### Volume per atom, refractive index and static permittivity, crystals that contain oxygen

Volume per atom, refractive index and static permittivity of 6 crystals that contain oxygen, from PBE calculations in VASP 6.6.1.

| crystal | structure | volume per atom (Å³) | long-wavelength refractive index | static relative permittivity |
|---|---|---|---|---|
| HfGeN2O | Cc | 17.471 | 2.030 | 7.5 |
| AlGaIn2O6 | R3 | 11.039 | 2.121 | 14.9 |
| NaNbO3 | R3c | 12.335 | 2.268 | 39.8 |
| ZrHf3O8 | P-43m | 11.108 | 2.289 | 37.8 |
| Na2ZrMoO6 | R3 | 12.503 | 2.364 | 65.0 |
| PbTiO3 | Amm2 | 13.040 | 2.646 | 116.6 |

Of all entries, HfGeN2O has the largest volume per atom and AlGaIn2O6 the smallest volume per atom, with 17.471 Å³ and 11.039 Å³. No clear link between volume per atom and static permittivity appears here.